**Point defects in crystals that contain oxygen: distance to the site's neighbours and maximum gap near the Fermi level**

Here we have 10 point defects in crystals that contain oxygen, and for each one the table lists the distance to the site's neighbours and maximum gap near the Fermi level, which we calculated with PBE in VASP.

```
crystal,crystal structure,defect,mean distance to neighbours (Å),max. gap near the Fermi level (eV)
LaLuY2O6,P3m1,"Sr-doped, cell of 30 atoms",2.4543,4.2
LiInO2,I4_1/amd,"Sn-doped, cell of 32 atoms",2.1359,1.4
LiAuO,I4/mmm,25% Pb,2.6251,0.6
LiMgVO4,Cmcm,"P-doped, cell of 28 atoms",2.1990,1.1
Al2O3,R3m,"16.7% N, −2% biaxial strain in the (0001) plane",2.0585,2.5
Zr3N2O3,Cmc2_1,25% C,2.2233,1.8
La2AlGaO6,R-3,"Sr-doped, cell of 30 atoms",2.5451,4.4
Mg3ZnO4,P3m1,"Ga-doped, cell of 32 atoms",1.9293,2.1
Sc2O3,R-3c,25% Pb,2.4293,2.8
ScFeBi2O6,R3,"Ti-doped, cell of 40 atoms",2.0184,1.0
```

So here the distance to the site's neighbours doesn't follow the maximum gap near the Fermi level in any obvious way. For distance to the site's neighbours, the two ends are LiAuO with 25% Pb at 2.6251 Å and Ga-doped Mg3ZnO4 at 1.9293 Å.